**Calculated Young's modulus and elastic constant C44 for crystals that contain chlorine**

For 11 crystals that contain chlorine, Young's modulus and elastic constant C44 were calculated with MACE-MPA-0 using MACE 0.3.16. The results are tabulated below.

| crystal | Young's modulus (GPa) | C44 (GPa) |
|---|---|---|
| NaAuBrCl (R3m) | 10.91 | 1.41 |
| Li6MnCl8 (Fm-3m) | 48.37 | 22.87 |
| CsRbAgAsCl6 (F-43m) | 21.19 | 8.04 |
| CsGaCl3 (cubic perovskite) | 33.57 | 13.90 |
| Na3CuCl4 (P-43m) | 13.14 | 6.94 |
| CuCl (wurtzite) | 25.79 | 8.82 |
| CsSnI2Cl (P4/mmm) | 22.40 | 5.81 |
| Cs2SnCl6 (Fm-3m) | 14.78 | 5.41 |
| Cs4TlCl5 (I4) | 14.43 | 3.79 |
| K3PCl6 (Fm-3m) | 13.13 | 1.41 |
| CsHgCl3 (cubic perovskite) | 29.87 | 11.02 |

- Where the Young's modulus is higher, the elastic constant C44 is mostly higher as well.
- Against this tendency, Cs2SnCl6 has a higher Young's modulus than Na3CuCl4 (14.78 GPa against 13.14 GPa) and still a lower elastic constant C44 (5.41 GPa against 6.94 GPa).
- The Young's modulus is highest for Li6MnCl8, at 48.37 GPa, and lowest for NaAuBrCl, at 10.91 GPa.